Each of the 13 crystals of space group P1 in this table has its shear modulus, bulk modulus and formation energy given, calculated with PET-OMat-S in UPET.

| crystal | shear modulus (GPa) | bulk modulus (GPa) | formation energy (eV/atom) |
|---|---|---|---|
| Li6Sb2SeS5 | 17.9 | 19.57 | -0.924 |
| Li2AlGaTeSe3 | 17.1 | 33.41 | -0.918 |
| MgZnCd2Se4 | 18.1 | 46.36 | -0.789 |
| Al2Ga2Se3S3 | 21.4 | 28.77 | -0.781 |
| Sr4Ca2Li3Pt3 | 12.0 | 20.08 | -0.511 |
| Al3Ga3AsP5 | 46.9 | 75.70 | -0.501 |
| Co2Ni2SiGe3 | 63.9 | 152.76 | -0.316 |
| Mg2AsP7 | 30.9 | 53.22 | -0.305 |
| AlGa3Sb2P6 | 33.4 | 55.87 | -0.171 |
| AuPtGe7Sn | 23.0 | 67.35 | -0.013 |
| PtPb3P2 | 15.7 | 50.14 | -0.011 |
| Si6Ge3Sn2C | 43.5 | 75.20 | 0.198 |
| SiSnC8 | 199.6 | 253.03 | 0.762 |

Crystals with a higher bulk modulus mostly have a higher formation energy too. Al3Ga3AsP5 and PtPb3P2 go against this. Al3Ga3AsP5 has the higher bulk modulus, 75.70 GPa to 50.14 GPa, while its formation energy of -0.501 eV/atom is lower than the -0.011 eV/atom of PtPb3P2. The bulk modulus of Al3Ga3AsP5 is 75.70 GPa, that of Si6Ge3Sn2C 75.20 GPa, close to each other. Yet the formation energy is -0.501 eV/atom for Al3Ga3AsP5 and 0.198 eV/atom for Si6Ge3Sn2C. Mean formation energy: 0.316 eV/atom for the 3 crystals that contain tin, -0.523 eV/atom for all others.